r2SCAN+D3(BJ) calculations with GPAW were performed for 12 crystals that contain selenium, and the resulting elastic constant C13, elastic constant C33, elastic constant C44 and Poisson's ratio are given in the table.

```
crystal,structure,C13 (GPa),C33 (GPa),C44 (GPa),Poisson's ratio
ZnSe,wurtzite,38.63,133.80,25,0.31
CdSe,NiAs type,53.28,128.84,9,0.40
Zn2SeS,P-4m2,61.77,101.59,47,0.31
CdSe,P6_3/mmc,36.43,75.52,18,0.38
Na2Ag2TeSe,P4mm,29.20,64.77,15,0.31
SiSe2,I-42d,28.29,47.08,34,0.23
HfSeS,P-3m1,8.14,37.04,10,0.22
TaPtSe4,P-3m1,19.32,36.77,14,0.25
Ga2TeSe,P6_3mc,9.09,32.65,9,0.24
Al2TeSe,P6_3mc,8.46,30.88,8,0.25
PtSe2,CdI2 type,31.38,24.89,29,0.23
HSe,P4_12_12,8.45,17.07,10,0.29
```

- The upper end of the Poisson's ratio range is occupied by CdSe (NiAs type) (0.40) and the lower end by HfSeS (0.22).
- In most cases, the elastic constant C13 is higher where the Poisson's ratio is higher.
- This tendency is not followed by HSe and PtSe2. Although the Poisson's ratio of HSe is higher (0.29 against 0.23), its elastic constant C13 of 8.45 GPa is lower than the 31.38 GPa of PtSe2.